The table below lists the density, formation energy, band gap and volume per atom of 8 crystals that contain sulfur, all calculated with TM in VASP.

| crystal | structure | density (g/cm³) | formation energy (eV/atom) | band gap (eV) | volume per atom (Å³) |
|---|---|---|---|---|---|
| IrS2 | rutile | 8.137 | -0.203 | 0.00 | 17.44 |
| Ga2CuPSeS | C222_1 | 4.786 | -0.433 | 0.55 | 19.95 |
| WS3 | ReO3 type | 4.584 | 0.053 | 0.00 | 25.36 |
| Zn2InCuS4 | I-42m | 4.513 | -0.616 | 0.95 | 20.11 |
| ZnS | zinc blende | 4.186 | -0.777 | 2.32 | 19.33 |
| Sr3Ga2S6 | I4/mmm | 3.809 | -1.487 | 0.00 | 23.57 |
| LiInS2 | I-42d | 3.466 | -1.008 | 2.43 | 22.27 |
| MgS | wurtzite | 2.094 | -1.483 | 3.69 | 22.35 |

- Of all entries, WS3 shows the highest formation energy and Sr3Ga2S6 the lowest.
- Crystals with a higher density tend to have a higher formation energy as well.
- Not every pair follows this pattern. Although IrS2 has a higher density than WS3, 8.137 g/cm³ versus 4.584 g/cm³, its formation energy of -0.203 eV/atom is lower than that of WS3, which is 0.053 eV/atom.
- The crystals WS3 and Zn2InCuS4 have nearly the same density, 4.584 g/cm³ and 4.513 g/cm³, yet their formation energies differ clearly, at 0.053 eV/atom and -0.616 eV/atom.